**Point defects in crystals that contain niobium: distance to the site's neighbours and change in volume per atom**

Here, 15 point defects in crystals that contain niobium are listed with their distance to the site's neighbours and change in volume per atom. Each value was computed with PBE in VASP.

| crystal | crystal structure | defect | mean distance to neighbours (Å) | change in volume (%) |
|---|---|---|---|---|
| ScHf2Nb | Pmm2 | 12.5% Na | 3.1576 | 0.51 |
| HfNbAlC | P-6m2 | 25% Zr | 2.2733 | 2.43 |
| TaNb2N3 | P-6m2 | 16.7% O | 2.3010 | 0.74 |
| Li2NbBiO6 | R-3 | W-doped, cell of 40 atoms | 1.9392 | 0.83 |
| HfNbIr2O8 | C2/m | 12.5% N | 2.0307 | 0.87 |
| LiNbS2 | P6_3/mmc | 6.25% Br | 2.6755 | 1.30 |
| Nb2AsP | Pc | Hf-doped, cell of 32 atoms | 2.6341 | 0.75 |
| TaNbN2 | P-6m2 | Hf-doped, cell of 32 atoms | 2.2687 | 0.52 |
| NbP | I4_1md | Ti-doped, cell of 36 atoms | 2.5248 | −0.14 |
| LiNbO3 | R3c | Na-doped, cell of 40 atoms | 2.3310 | 2.14 |
| Nb6AsP5 | Cm | Ti-doped, cell of 36 atoms | 2.5467 | −0.19 |
| TaNbP2 | Imm2 | 20% Hf, −2% biaxial strain in the (001) plane | 2.5600 | 0.95 |
| TaNb2C3 | P-3m1 | W-doped, cell of 24 atoms | 2.2181 | −0.64 |
| K2TaNbO6 | Pmm2 | Hf-doped, cell of 40 atoms | 2.0919 | 1.13 |
| Ba2ScNbO6 | Fm-3m | Ti-doped, cell of 40 atoms | 2.0061 | −0.47 |

I could not find a clear trend between the distance to the site's neighbours and the change in volume per atom in this table. TaNb2N3 with 16.7% O has a distance to the site's neighbours of 2.3010 Å, and Na-doped LiNbO3 has 2.3310 Å. These are nearly the same. Their values of change in volume per atom, 0.74 % and 2.14 %, are clearly different. Of the crystals in the table, 3 contain lithium. Their mean change in volume per atom is 1.42 %. The mean change in volume per atom of all others is 0.54 %.